### Calculated volume per atom, formation energy and density of crystals that contain bromine

We report the volume per atom, formation energy and density of 14 crystals that contain bromine. The values were obtained from SevenNet-l3i5+D3(BJ) calculations in SevenNet. The mean atomic mass comes straight from the formula. It is not an output of the calculations.

| crystal | structure | mean atomic mass (u) | volume per atom (Å³) | formation energy (eV/atom) | density (g/cm³) |
|---|---|---|---|---|---|
| HgIBr | P-4m2 | 135.80 | 37.5 | -0.59 | 6.02 |
| Cs2SnI4Br2 | I4/mmm | 116.88 | 41.0 | -1.32 | 4.73 |
| HfTiBr8 | P2 | 86.56 | 30.7 | -1.51 | 4.68 |
| GePbBr6 | P312 | 94.91 | 33.7 | -0.84 | 4.67 |
| CsCdBr3 | P6_3/mmc | 97.01 | 34.6 | -1.49 | 4.65 |
| YTaBr8 | P2 | 90.91 | 32.5 | -1.48 | 4.65 |
| MgHgBr4 | P-4m2 | 90.75 | 32.6 | -1.12 | 4.62 |
| Cs2SnI4BrCl | I4mm | 111.94 | 40.4 | -1.35 | 4.60 |
| Li3AgBr4 | R-3m | 56.04 | 20.8 | -1.42 | 4.48 |
| VSbBr8 | P2 | 81.19 | 30.6 | -0.84 | 4.41 |
| CsKSI3Br3 | R3m | 91.61 | 36.1 | -1.01 | 4.21 |
| K2SI3Br3 | R3m | 81.19 | 33.7 | -0.98 | 4.00 |
| Na6CdBr8 | Fm-3m | 59.31 | 27.1 | -1.65 | 3.63 |
| CuH12C4Br2N20 | P4nc | 14.45 | 10.7 | -0.08 | 2.24 |

The density and the mean atomic mass tend to rise together in this table. A crystal with a higher density will most often have a higher mean atomic mass. A few may break the pattern. The trend does not hold for every pair. Compare HfTiBr8 with Cs2SnI4BrCl. The density of HfTiBr8 is 4.68 g/cm³, that of Cs2SnI4BrCl is 4.60 g/cm³. But the mean atomic mass of HfTiBr8 is lower, at 86.56 u against 111.94 u. Another exception is Li3AgBr4 compared with K2SI3Br3. The density of Li3AgBr4 is higher (4.48 g/cm³ vs. 4.00 g/cm³). Its mean atomic mass, however, is lower (56.04 u vs. 81.19 u). The atoms of K2SI3Br3 are heavier than those of Li3AgBr4. Still, K2SI3Br3 has the lower density. This is fully explained by volume. The volume per atom is 33.7 Å³ for K2SI3Br3 and 20.8 Å³ for Li3AgBr4. Which crystal has the highest density? It is HgIBr, at 6.02 g/cm³. The lowest belongs to CuH12C4Br2N20, at 2.24 g/cm³.